# Films with (11-20) faces: work function and density of states near the Fermi level

The table below contains 13 films with (11-20) faces. For each of them it gives the work function and density of states near the Fermi level, which were calculated with PBE using CP2K.

```
crystal            crystal structure                     film  work function (eV)  DOS within 0.2 eV of the Fermi level (states/eV per atom)
TlPb(11-20)                        –  10 Å, Pb at the surface               3.563                                                        0.5
HfNbC2(11-20)                      –   8 Å, Nb at the surface               3.566                                                        0.3
TaNbSi(11-20)                   P3m1                    6.7 Å               4.107                                                        0.7
TaNbC2(11-20)                  P-6m2                    7.4 Å               4.114                                                        0.5
CaSi2(11-20)               CdI2 type                    7.8 Å               4.127                                                        0.4
HfWN2(11-20)                   P-6m2                    8.8 Å               4.167                                                        0.5
AlAgTe2(11-20)                  R-3m                    6.1 Å               4.203                                                        0.3
Al2In2CoAu(11-20)               R-3m                    6.3 Å               4.340                                                        0.6
WSiC2(11-20)                     R3m                    7.8 Å               4.595                                                        0.4
WC(11-20)                    WC type                    8.8 Å               4.715                                                        0.4
TiNiSi4(11-20)                  R-3m                    5.5 Å               4.717                                                        0.6
PtTeSe(11-20)                   P3m1                    9.8 Å               4.850                                                        0.4
Ni4As2ICl(11-20)                   –   8 Å, Cl at the surface               5.224                                                        0.8
```

The largest work function in the table belongs to Ni4As2ICl(11-20), at 5.224 eV. The smallest belongs to TlPb(11-20), at 3.563 eV. There is no clear connection between the density of states near the Fermi level and the work function among these crystals. Averaged over the 3 crystals that contain niobium, the work function is 3.929 eV. For the remaining crystals the mean is 4.450 eV.